Calculated change in volume per atom, gap between filled and empty levels and distance to the site's neighbours for lutetium-doped crystals

The table lists the change in volume per atom, gap between filled and empty levels and distance to the site's neighbours of 9 lutetium-doped crystals, all calculated with PBE in VASP 6.6.1.

```
crystal,crystal structure,defect,change in volume (%),gap between filled and empty levels (eV),mean distance to neighbours (Å)
ZrTiPb2O6,P4mm,"Lu-doped, cell of 40 atoms",2.532,0.0,2.176
Zr3HfO8,Amm2,"Lu-doped, cell of 24 atoms",1.334,0.0,2.255
ZrSiO4,I4_1/a,"Lu-doped, cell of 24 atoms",2.207,0.0,2.306
Y2TaNbO8,C2,"Lu-doped, cell of 24 atoms",-1.181,3.7,2.335
BaCaF4,R-3m,"Lu-doped, cell of 24 atoms",-4.270,0.1,2.357
YTaO4,P2/c,"Lu-doped, cell of 24 atoms",-0.805,4.1,2.368
YBiO4,I4_1/amd,"Lu-doped, cell of 24 atoms",-0.753,0.7,2.376
BaO2,I4/mmm,"Lu-doped, cell of 24 atoms",-0.997,0.9,2.581
ZrPtSi,half-Heusler,"Lu-doped, cell of 24 atoms",1.042,0.0,2.728
```

Among the crystals, 3 contain yttrium. Their gap between filled and empty levels averages 2.8 eV, while that of the others averages 0.2 eV. Crystals with a larger gap between filled and empty levels tend to have a smaller change in volume per atom. Lu-doped YTaO4 and Lu-doped BaCaF4 provide a counterexample. The gap between filled and empty levels of Lu-doped YTaO4 is larger (4.1 eV against 0.1 eV), but the change in volume per atom of Lu-doped YTaO4 is larger (−0.805 % against −4.270 %).